For 7 sheets that contain chlorine I ran PBE+D3(BJ) calculations in VASP. The table gives the resulting energy above the bulk, band gap and maximum atomic spin moment.

\begin{tabular}{lrrrr}
\hline
crystal & form & energy above the bulk (J/m²) & band gap (eV) & max. spin moment of an atom (μB) \\
\hline
NiBrCl & 2 layers & 0.27 & 0.4 & 1.4 \\
TiCl3 & 3 layers & 0.25 & 0.0 & 0.8 \\
VBrClO & 2 layers & 0.28 & 0.0 & 1.1 \\
Fe2AsCl & 2 layers & 0.42 & 0.0 & 2.4 \\
TiNiCl6 & 2 layers & 0.22 & 1.3 & 1.4 \\
NiICl & 2 layers & 0.33 & 0.0 & 1.3 \\
MnZnPCl & 2 layers & 0.32 & 0.0 & 4.2 \\
\hline
\end{tabular}

A higher energy above the bulk tends to go with a smaller band gap, though not in every case. One exception: NiBrCl has a higher energy above the bulk than TiCl3, 0.27 J/m² against 0.25 J/m², but its band gap is larger, 0.4 eV against 0.0 eV. The energy above the bulk ranges from 0.22 J/m² for TiNiCl6 to 0.42 J/m² for Fe2AsCl.